**A table of band gaps for crystals that contain nitrogen**

We calculated the band gaps of 6 crystals that contain nitrogen with PW91, using Quantum ESPRESSO. The results are shown in the table below. The crystal structures used here were relaxed beforehand with a different method, rev-vdW-DF2. We should keep in mind that the mean atomic mass is not a calculated result. It is simply read off from the formula.

| crystal | structure | band gap (eV) | mean atomic mass (u) |
|---|---|---|---|
| NbIN | P-6m2 | 0.00 | 77.94 |
| GaN | P6_3/mmc | 1.38 | 41.87 |
| B3SbN4 | Pmm2 | 0.00 | 26.28 |
| AlN | P6_3/mmc | 1.86 | 20.49 |
| AlB3N4 | Pmm2 | 2.98 | 14.43 |
| BN | P6_3/mmc | 3.55 | 12.41 |

There is a tendency in the table: where the band gap is larger, the mean atomic mass is usually lower. It is a tendency, not a strict law, so some crystals may not follow it. GaN does not follow this pattern. Its band gap of 1.38 eV is larger than the 0.00 eV of B3SbN4, yet its mean atomic mass, 41.87 u, is higher than that of B3SbN4 (26.28 u). Consider the series BN 3.55 eV, AlN 1.86 eV, GaN 1.38 eV. Only one element changes here, each time to the next one down the same group, and the band gap goes down at each step.